# Table of density and Poisson's ratio for crystals of space group I-42d

PET-OMat-S calculations in UPET supply the density and Poisson's ratio for the 10 crystals of space group I-42d of this table.

| crystal | density (g/cm³) | Poisson's ratio |
|---|---|---|
| ZnGeN2 | 5.88 | 0.25 |
| ZnGeSb2 | 5.35 | 0.29 |
| Ga2SnTe | 5.09 | 0.27 |
| ZnGeAs2 | 5.07 | 0.23 |
| AgGaS2 | 4.54 | 0.35 |
| MgGeN2 | 4.29 | 0.26 |
| ZnGeP2 | 4.05 | 0.22 |
| LiInS2 | 3.31 | 0.30 |
| Al2CO | 2.98 | 0.27 |
| LiGaS2 | 2.86 | 0.27 |

Across these crystals, the Poisson's ratio gives no clear guide to the density. The highest density is found for ZnGeN2 and the lowest for LiGaS2, with 5.88 g/cm³ and 2.86 g/cm³. For the 4 crystals that contain zinc, the mean density comes to 5.09 g/cm³. For the others it comes to 3.84 g/cm³.